The table lists the effective electron mass and minimum direct gap of 8 crystals that contain fluorine, all calculated with PBE+D3(BJ) in VASP 6.6.1. The atoms sit where a prior PBEsol relaxation put them. These results do not settle whether every crystal here can be made. Some of them are only known on paper.

| crystal | structure | electron mass (mₑ) | minimum direct gap (eV) |
|---|---|---|---|
| SrCa2F6 | P-3m1 | 0.542 | 7.37 |
| RbLiF2 | C2/c | 0.544 | 6.54 |
| Al4N3F3 | C2 | 0.358 | 3.23 |
| RbSeCF3 | P2_1/c | 0.479 | 3.74 |
| LiCd5O3F5 | R3m | 0.262 | 0.90 |
| SrCdSbF | P4/nmm | 0.201 | 0.76 |
| K2NaAlF6 | Fm-3m | 0.537 | 7.18 |
| CsRbPb2F6 | P4/mmm | 0.459 | 2.79 |

On the whole, the crystals with a larger effective electron mass are also the ones with a larger minimum direct gap. The trend fails for RbLiF2 and SrCa2F6. RbLiF2 leads in effective electron mass, 0.544 mₑ to 0.542 mₑ, and yet its minimum direct gap of 6.54 eV is smaller than the 7.37 eV of SrCa2F6. Averaged over the 3 crystals that contain rubidium, the effective electron mass is 0.494 mₑ, against 0.380 mₑ for the rest. The largest effective electron mass belongs to RbLiF2, at 0.544 mₑ, and the smallest effective electron mass to SrCdSbF, at 0.201 mₑ.